Point defects in crystals that contain oxygen and their maximum atomic spin moment and maximum gap near the Fermi level

The table lists the maximum atomic spin moment and maximum gap near the Fermi level of 8 point defects in crystals that contain oxygen, as calculated with PBEsol in GPAW.

| crystal | crystal structure | defect | max. spin moment of an atom (μB) | max. gap near the Fermi level (eV) |
|---|---|---|---|---|
| BiFeO3 | R3c | Mg-doped, cell of 30 atoms | 3.601 | 0.35 |
| TiMnO3 | R3c | Fe-doped, cell of 40 atoms | 4.045 | 0.23 |
| ScBO3 | R-3c | Ni-doped, cell of 40 atoms | 1.706 | 2.49 |
| NbFeO4 | I-4m2 | Co-doped, cell of 36 atoms | 3.654 | 0.28 |
| ZnSe2O5 | Pbcn | Se vacancy, cell of 31 atoms | 0.691 | 2.98 |
| SrTiO3 | I4/mcm | Rh-doped, cell of 40 atoms | 0.545 | 1.40 |
| MnN2O6 | Pa-3 | Cr-doped, cell of 36 atoms | 4.345 | 0.76 |
| CuCrO2 | C2/m | Pb-doped, cell of 32 atoms | 2.599 | 0.58 |

Crystals with a larger maximum gap near the Fermi level tend to have a smaller maximum atomic spin moment. One departure is seen for Cr-doped MnN2O6, whose maximum gap near the Fermi level of 0.76 eV is larger than the 0.35 eV of Mg-doped BiFeO3, while its maximum atomic spin moment of 4.345 μB is larger than the 3.601 μB of Mg-doped BiFeO3.